For 8 films with (110) faces I computed the surface energy and minimum direct gap with PBEsol. The calculations were carried out in GPAW, and the table summarizes the results.

```
crystal        crystal structure    film  surface energy (J/m²)  minimum direct gap (eV)
TlBr(110)              rock salt   4.6 Å                    0.1                      3.4
RbI(110)               CsCl type  15.4 Å                    0.1                      3.2
KH(110)                rock salt   4.0 Å                    0.3                      2.8
CsYHgSe3(110)               Cmcm   8.1 Å                    0.4                      2.3
AlAgSe2(110)               I-42d  10.4 Å                    0.4                      1.7
GaAs(110)            zinc blende   4.0 Å                    0.6                      1.7
InAlN2(110)               P4/mmm   4.4 Å                    0.9                      1.6
Al2O3(110)                  C2/m  11.3 Å                    2.4                      2.8
```

I observe a general tendency for the surface energy to be lower in crystals whose minimum direct gap is larger, with some exceptions. This does not hold for Al2O3(110) and AlAgSe2(110). Although Al2O3(110) has the larger minimum direct gap (2.8 eV against 1.7 eV), its surface energy (2.4 J/m²) is higher than that of AlAgSe2(110) (0.4 J/m²). Splitting the table, the 3 crystals that contain aluminium average 1.2 J/m² in surface energy, while the others average 0.3 J/m².